The table lists density and volume per atom for 16 crystals that contain silicon, calculated with PBEsol in VASP. Unlike the other columns, the mean atomic mass comes from the formula and was not calculated.

```
crystal                    density (g/cm³)  volume per atom (Å³)  mean atomic mass (u)
SiSn2Pb (Cm)                         6.118                 32.07                118.18
Ba3Al2Si2 (Immm)                     4.100                 30.21                 74.59
Si5GeSn2 (Cmm2)                      3.970                 23.56                 56.31
ZrSi5Ge6 (Pmm2)                      4.120                 22.42                 55.62
CaLiSi (P4/nmm)                      1.948                 21.35                 25.03
Ca6SiSnO2 (Fm-3m)                    3.303                 21.08                 41.93
SnSiO4 (Imm2)                        2.776                 21.02                 35.13
ZrSiS4 (I4_1/amd)                    3.297                 20.78                 41.26
CeHf3Si4 (Pm)                        9.061                 18.05                 98.49
Cu2SiS3 (Cmc2_1)                     4.069                 17.09                 41.89
AlSi (Cmmm)                          2.971                 15.39                 27.53
ZrTiMo2Si4 (Pm)                      6.203                 14.83                 55.42
Nb2WMoSi8 (Cmm2)                     6.879                 13.89                 57.52
Co3IrSi8 (Cmmm)                      6.246                 13.15                 49.47
TaNi6SiGe (P-6)                      9.960                 11.74                 70.42
GeSiO3 (cubic perovskite)            5.399                  9.15                 29.74
```

The density and the mean atomic mass tend to rise together: a higher density usually comes with a higher mean atomic mass. An exception appears with Co3IrSi8 (density 6.246 g/cm³, mean atomic mass 49.47 u) and Ba3Al2Si2 (density 4.100 g/cm³, mean atomic mass 74.59 u): the crystal with the higher density, Co3IrSi8, has the lower mean atomic mass. For Ba3Al2Si2 the volume per atom is 30.21 Å³, and for Co3IrSi8 it is 13.15 Å³. This is why Ba3Al2Si2 ends up less dense, even with the heavier atoms. For SiSn2Pb and ZrTiMo2Si4 the density is almost the same, 6.118 g/cm³ and 6.203 g/cm³, but the mean atomic masses differ clearly, at 118.18 u and 55.42 u.